# Crystals that contain aluminium: calculated transverse speed of sound, maximum zone-centre phonon frequency without LO shift and mean nearest-neighbour distance

For 7 crystals that contain aluminium, the transverse speed of sound, maximum zone-centre phonon frequency without LO shift and mean nearest-neighbour distance were calculated with MACE-MPA-0 using MACE 0.3.16, and the results are collected in the table.

| crystal | structure | transverse speed of sound (km/s) | max. phonon at Γ, no LO shift (cm⁻¹) | mean nearest-neighbour distance (Å) |
|---|---|---|---|---|
| Zn4AlGaO7 | P6_3/mmc | 3.064 | 611.7 | 1.97 |
| AlBP2 | P-4m2 | 3.990 | 455.5 | 2.11 |
| Al5As4P | R3m | 3.288 | 408.0 | 2.45 |
| TiAl8CoNi4 | P2/m | 3.920 | 380.5 | 2.45 |
| Al4NiPt | I422 | 2.825 | 314.5 | 2.57 |
| Al4Cu | C2/m | 2.288 | 286.9 | 2.66 |
| MgAlAu | half-Heusler | 1.864 | 244.7 | 2.70 |

Zn4AlGaO7 gave the highest maximum zone-centre phonon frequency without LO shift of all the crystals listed (611.7 cm⁻¹), and MgAlAu gave the lowest maximum zone-centre phonon frequency without LO shift (244.7 cm⁻¹). Crystals with a larger mean nearest-neighbour distance mostly had a lower maximum zone-centre phonon frequency without LO shift.